## Density, shear modulus and volume per atom calculated for crystals of four elements

For 14 crystals of four elements, we calculated the density, shear modulus and volume per atom with SevenNet-l3i5, using SevenNet. The results are collected in the table below.

| crystal | structure | density (g/cm³) | shear modulus (GPa) | volume per atom (Å³) |
|---|---|---|---|---|
| NbCrSi3C5 | P3m1 | 4.24 | 71 | 11.3 |
| Cd2Si2SbAs3 | C2 | 4.95 | 17 | 26.3 |
| ScAl3Ga4O12 | R3 | 5.07 | 92 | 9.8 |
| SiGe2Sn3N8 | Pm | 5.30 | 46 | 14.3 |
| KAlRu2O6 | Imm2 | 5.34 | 59 | 11.3 |
| Zn4AlInO7 | P6_3/mmc | 5.48 | 49 | 12.0 |
| Sc2ZnPbO6 | P-6m2 | 5.86 | 23 | 13.0 |
| SrSc2HfGe2 | I4mm | 5.88 | 25 | 23.6 |
| GaInCd2O5 | P6_3/mmc | 6.39 | 29 | 14.1 |
| TiV2MoN4 | P-3m1 | 6.58 | 69 | 9.5 |
| Al4Co2RhRu | I4/mmm | 7.05 | 82 | 12.6 |
| NaLaHf2O6 | P4/mmm | 7.38 | 80 | 13.8 |
| BaSrPb2O6 | P4/mmm | 7.55 | 56 | 16.2 |
| Bi8TeSe3O8 | C2/m | 9.22 | 26 | 19.5 |

A larger volume per atom is mostly accompanied by a lower shear modulus in this set, though not in every case. An example that departs from the trend is BaSrPb2O6. Its volume per atom of 16.2 Å³ lies above the 13.0 Å³ of Sc2ZnPbO6, yet its shear modulus is higher: 56 GPa against 23 GPa. Taking only the 4 crystals that contain aluminium, the mean shear modulus comes to 70 GPa. Over all other entries it is 44 GPa.